The table lists the Poisson's ratio, transverse speed of sound and mean nearest-neighbour distance of 11 crystals that contain nitrogen. The values were calculated with PET-MAD-S 1.6 in UPET.

```
crystal,structure,Poisson's ratio,transverse speed of sound (km/s),mean nearest-neighbour distance (Å)
YSc5N6,C2/m,0.1692,5.78,2.2143
Hf2NbVN4,P-6m2,0.2195,4.09,2.1823
TaWCN,Cm,0.2271,3.54,2.1945
ZrNb2CN2,I4/mmm,0.2729,4.10,2.2056
Nb6SiC2N3,Amm2,0.2764,4.12,2.2750
Ta6C2N,P312,0.2846,2.93,2.1629
In2B3N5,C2,0.2855,4.17,1.6095
AlGaIn2N4,Pm,0.2918,3.61,1.9650
Y3Al2InN6,Cm,0.2927,3.44,2.0509
GaIn4BN6,Cm,0.2950,3.50,1.8651
Nb6C2N,P312,0.3538,2.96,2.1752
```

The mean nearest-neighbour distance ranges from 1.6095 Å for In2B3N5 to 2.2750 Å for Nb6SiC2N3. The table shows a tendency. The larger the mean nearest-neighbour distance, the lower the Poisson's ratio, in most cases. Nb6C2N goes against this tendency when set beside In2B3N5. Its mean nearest-neighbour distance is larger (2.1752 Å against 1.6095 Å). Its Poisson's ratio is higher (0.3538 against 0.2855).